Crystals of space group Pmn2_1 compared by band gaps

Values for band gaps of 7 crystals of space group Pmn2_1 come from SCAN calculations run in VASP. Relaxation was done separately, with rev-vdW-DF2. Only the mean atomic mass is not a calculated value. It follows from the formula.

```
crystal	mean atomic mass (u)	band gap (eV)
PbO	112	1.90
CdSnTeS	98	0.00
Sn2AsBr	98	0.39
Zr2TeS3	68	0.00
Ge2SeS	64	0.91
SnPbTeS	121	0.35
SnO	67	1.67
```

With almost equal mean atomic mass (68 u and 67 u), Zr2TeS3 and SnO still differ clearly in band gap (0.00 eV and 1.67 eV). There is no clear relation between the mean atomic mass and the band gap in this table. The 3 crystals that contain tellurium have a mean band gap of 0.12 eV, the others 1.22 eV.